# The maximum atomic spin moment, density of states near the Fermi level and degree of spin polarisation near the Fermi level of crystals of space group P4mm

This table covers 20 crystals of space group P4mm. The maximum atomic spin moment, density of states near the Fermi level and degree of spin polarisation near the Fermi level shown for each were computed with r2SCAN, and the runs were done in VASP 6.6.1. The structures used here come from an earlier relaxation with PBEsol.

\begin{tabular}{lrrr}
\hline
crystal & max. spin moment of an atom (μB) & DOS within 0.2 eV of the Fermi level (states/eV per atom) & degree of spin polarisation (\%) \\
\hline
MnFeCoPd & 3.5 & 0.644 & 55.69 \\
Mn3Ru3Sn2 & 3.4 & 0.825 & 14.46 \\
MnNi3PdPt3 & 3.8 & 0.771 & 38.47 \\
HfTiCu3 & 0.3 & 0.350 & 7.81 \\
Fe2Co3Ni3 & 3.0 & 0.594 & 58.21 \\
MnFe2Pd5Pt2 & 4.0 & 0.756 & 43.40 \\
Al2CoCu & 1.0 & 0.387 & 16.01 \\
FeCo2Ni2Pt3 & 3.0 & 0.874 & 63.77 \\
Al3CoPtRu & 0.6 & 0.286 & 4.72 \\
Co2Ni2PdPt3 & 2.1 & 0.944 & 66.46 \\
CdCoIrSi & 0.9 & 0.299 & 13.98 \\
Fe2Pd3Pt3 & 3.5 & 0.675 & 39.58 \\
Co2NiPt & 2.0 & 0.809 & 69.08 \\
Al2CoAg & 1.1 & 0.342 & 13.21 \\
CoNiCu3Pt & 1.9 & 0.705 & 43.75 \\
FeCo2Ni3 & 2.8 & 0.834 & 70.27 \\
MnCoNi3Pt3 & 3.8 & 0.602 & 41.63 \\
Co3Ni3Ru2 & 1.8 & 0.847 & 31.54 \\
Mn2Cu2PbAs & 4.1 & 0.295 & 9.78 \\
MnFeNi3Pt3 & 3.8 & 0.517 & 33.89 \\
\hline
\end{tabular}

- As a rule, the density of states near the Fermi level is higher where the degree of spin polarisation near the Fermi level is higher, with some exceptions.
- Compare Fe2Co3Ni3 and Mn3Ru3Sn2. The degree of spin polarisation near the Fermi level is higher for Fe2Co3Ni3 (58.21 % against 14.46 %), but the density of states near the Fermi level of Fe2Co3Ni3 is lower (0.594 states/eV per atom against 0.825 states/eV per atom), contrary to the trend.
- The 3 crystals that contain aluminium have a mean density of states near the Fermi level of 0.338 states/eV per atom, and the others one of 0.667 states/eV per atom.